Calculated volume per atom and Poisson's ratio of crystals that contain hafnium

The following table gives calculated values for 16 crystals that contain hafnium: the volume per atom and Poisson's ratio, obtained with SevenNet-0 in SevenNet.

| crystal | volume per atom (Å³) | Poisson's ratio |
|---|---|---|
| Ba4Zr2Hf2S11O (I4/mmm) | 24.95 | 0.32 |
| Hf5TaN6 (Amm2) | 11.53 | 0.33 |
| Ba3ZrHf2O9 (P4/mmm) | 15.02 | 0.25 |
| Ba3Sc2HfO9 (P-3m1) | 14.96 | 0.28 |
| HfTi6N7 (C2/m) | 9.94 | 0.30 |
| HfMoO4 (P2_1/c) | 12.53 | 0.34 |
| ZrHfS2O2 (Cmmm) | 17.25 | 0.33 |
| Hf2TiC2O (I4/mmm) | 11.59 | 0.27 |
| Hf3TaW2N6 (P-6) | 11.68 | 0.38 |
| HfGeO4 (P2_1) | 25.62 | 0.41 |
| ZrHf3Mo2N6 (R3) | 11.27 | 0.33 |
| ZrHf3O8 (Immm) | 12.87 | 0.30 |
| LiHfFeO4 (I-4m2) | 11.70 | 0.32 |
| HfTi2C3 (Immm) | 11.07 | 0.26 |
| HfCo2PdSi4 (Pm) | 13.87 | 0.36 |
| HfTi2WC4 (C2/m) | 10.83 | 0.32 |

With 0.41, the Poisson's ratio of HfGeO4 is the highest in the table. The Poisson's ratio of Ba3ZrHf2O9, 0.25, is the lowest. Sorting the crystals by volume per atom leaves the Poisson's ratio without any clear order, so the two appear unrelated in this set. Among the crystals, 3 contain carbon. Their mean Poisson's ratio is 0.28, while the other crystals have a mean of 0.33.